### Point defects in crystals that contain sulfur: distance to the site's neighbours, substitution energy and change in volume per atom

Distance to the site's neighbours, substitution energy and change in volume per atom were calculated for 12 point defects in crystals that contain sulfur with PBE in VASP and are collected below.

| crystal | crystal structure | defect | mean distance to neighbours (Å) | substitution energy (eV) | change in volume (%) |
|---|---|---|---|---|---|
| Mg2TeS | Cm | Cl-doped, +2.4% biaxial strain in the (11-20) plane, cell of 32 atoms | 2.8415 | -0.02 | -0.2 |
| ZnCdSeS | P3m1 | Cl-doped, cell of 32 atoms | 2.7260 | 0.64 | 1.9 |
| Hf2S | P6_3/mmc | Se-doped, cell of 24 atoms | 2.6986 | 0.78 | 1.0 |
| CdSnS3 | R-3 | Bi-doped, cell of 30 atoms | 2.7891 | 0.80 | 2.6 |
| CsLiSO4 | P6_3 | Ba-doped, cell of 28 atoms | 3.0531 | 1.14 | -0.3 |
| Sn2Pb2SeS3 | R3m | P-doped, cell of 32 atoms | 2.8589 | 1.17 | -1.4 |
| CdSO4 | Pmn2_1 | Ga-doped, cell of 24 atoms | 2.2880 | 1.18 | -0.8 |
| SnPb2S3 | P2_1/m | Ag-doped, cell of 24 atoms | 2.8935 | 1.37 | -3.4 |
| Al4Te2SeS | Pm | P-doped, cell of 32 atoms | 2.3451 | 1.74 | 0.6 |
| Lu2CdS4 | spinel | Ag-doped, cell of 28 atoms | 2.5610 | 1.91 | -0.6 |
| Li5CuSO2 | P4/mmm | As-doped, cell of 36 atoms | 2.6723 | 3.11 | 1.6 |
| CaS | R-3m | As-doped, +1.2% biaxial strain in the (111) plane, cell of 32 atoms | 2.9382 | 3.38 | 0.1 |

Bi-doped CdSnS3 has the largest change in volume per atom in the table, 2.6 %. Ag-doped SnPb2S3 has the smallest, -3.4 %. In this set, change in volume per atom does not follow substitution energy in any clear way. Energies are for neutral defects, with atoms taken from or returned to the pure elements.